# Distance to the site's neighbours and change in volume per atom computed for point defects in crystals that contain tin

Below you will find 12 point defects in crystals that contain tin, each with its distance to the site's neighbours and change in volume per atom as calculated in SevenNet with SevenNet-0.

| crystal | crystal structure | defect | mean distance to neighbours (Å) | change in volume (%) |
|---|---|---|---|---|
| TaSn2 | I4/mcm | Al-doped, cell of 24 atoms | 3.32 | -1.0 |
| Ge3Sn3TeSe5 | P3m1 | Bi-doped, cell of 36 atoms | 3.12 | 0.2 |
| Cu2ZnSnSe4 | I-42m | Te-doped, cell of 32 atoms | 2.89 | 2.8 |
| CuAg2Sn | Pmn2_1 | Ga-doped, cell of 32 atoms | 2.86 | -1.3 |
| PtSn | NiAs type | Ga-doped, cell of 32 atoms | 2.82 | 0.9 |
| ScCo2Sn | Heusler | Lu-doped, cell of 32 atoms | 2.76 | 0.8 |
| FeCu2SnS4 | Fmm2 | Bi-doped, cell of 32 atoms | 2.66 | 1.0 |
| SiGeSn2 | Pmm2 | 25% As, +0.5% biaxial strain in the (001) plane | 2.62 | -3.2 |
| Ca3SnO | Pm-3m | H-doped, cell of 35 atoms | 2.54 | 0.7 |
| Ba2SnO4 | Pbam | In-doped, cell of 28 atoms | 2.31 | 0.6 |
| Ba2ZrSnO6 | P4/mmm | V-doped, cell of 40 atoms | 2.01 | -1.4 |
| Ge5SnN8 | R-3m | 10% Ga | 1.99 | 0.2 |

The change in volume per atom is largest for Te-doped Cu2ZnSnSe4 (2.8 %) and smallest for SiGeSn2 with 25% As (-3.2 %). There is no clear pattern linking the change in volume per atom to the distance to the site's neighbours in these data.